We calculated the effective electron mass and band gap of 8 crystals that contain selenium with PBEsol. The calculations were run in GPAW 26.7.0. The results are in the table. The column with the mean atomic mass needs no calculation. The formula is enough to find it.

| crystal | electron mass (mₑ) | mean atomic mass (u) | band gap (eV) |
|---|---|---|---|
| SrMgSe2 (R-3m) | 0.402 | 67.47 | 2.187 |
| Li2Se (Pn-3m) | 0.355 | 30.95 | 2.427 |
| Cd2PbSe3 (Imm2) | 0.343 | 111.49 | 1.406 |
| NaInSe2 (R-3m) | 0.336 | 73.94 | 1.022 |
| AlGa2InSe6 (Cm) | 0.184 | 75.51 | 0.472 |
| Mg5Te4Se (I-4) | 0.169 | 71.09 | 2.295 |
| Cd6TeSe2S3 (Cm) | 0.074 | 88.02 | 0.423 |
| Ga4Ge2SeS (I-4) | 0.037 | 66.90 | 0.465 |

Crystals with a larger band gap mostly have a larger effective electron mass as well. This is a trend, not a strict rule. An exception is Mg5Te4Se. Its band gap is larger than that of Cd2PbSe3, at 2.295 eV against 1.406 eV. Its effective electron mass is smaller, though, at 0.169 mₑ against 0.343 mₑ. The band gap is largest for Li2Se, at 2.427 eV. It is smallest for Cd6TeSe2S3, at 0.423 eV.

Calculated band gaps with PBEsol usually come out smaller than measured ones.